Films with (010) faces, ionisation energy, band gap and electron affinity

The table below holds the ionisation energy, band gap and electron affinity for 11 films with (010) faces. All values are computed with HSE03 in VASP 6.6.1. The structures used here had already been relaxed with PBE.

| crystal | crystal structure | film | ionisation energy (eV) | band gap (eV) | electron affinity (eV) |
|---|---|---|---|---|---|
| TiGeO4(010) | Cmmm | 16.3 Å | 8.6 | 2.3 | 6.2 |
| Al2In3As4P(010) | Cm | 6.3 Å | 5.5 | 1.0 | 4.5 |
| Ge2TeS(010) | Cm | 6.0 Å | 5.3 | 1.1 | 4.2 |
| GaIn2SbAs2(010) | Imm2 | 19.6 Å | 4.8 | 0.7 | 4.1 |
| ZnSnAsP(010) | Cc | 4.1 Å | 5.6 | 1.4 | 4.1 |
| TiO2(010) | Pnma | 3.8 Å | 8.7 | 4.8 | 3.9 |
| GeSnS2(010) | Cm | 7.9 Å | 5.1 | 1.4 | 3.7 |
| ZrTiO4(010) | P2_12_12 | 12.8 Å | 7.5 | 4.0 | 3.5 |
| Ba3Cd2Sb4(010) | C2/m | 9.9 Å | 3.5 | 0.2 | 3.3 |
| AlAgSeS(010) | Cc | 4.2 Å | 6.8 | 3.5 | 3.3 |
| TeO2(010) | P2_12_12_1 | 10.2 Å | 6.5 | 3.8 | 2.7 |

The band gap is largest for TiO2(010), at 4.8 eV, and smallest for Ba3Cd2Sb4(010), at 0.2 eV. I see a tendency for crystals with a larger band gap to have a higher ionisation energy too, with some exceptions. Against this tendency, the ionisation energy of GeSnS2(010) (5.1 eV) is lower than that of Al2In3As4P(010) (5.5 eV), although GeSnS2(010) has a larger band gap (1.4 eV against 1.0 eV). Averaged over the 4 crystals that contain oxygen, the band gap is 3.7 eV. For the rest it is 1.3 eV.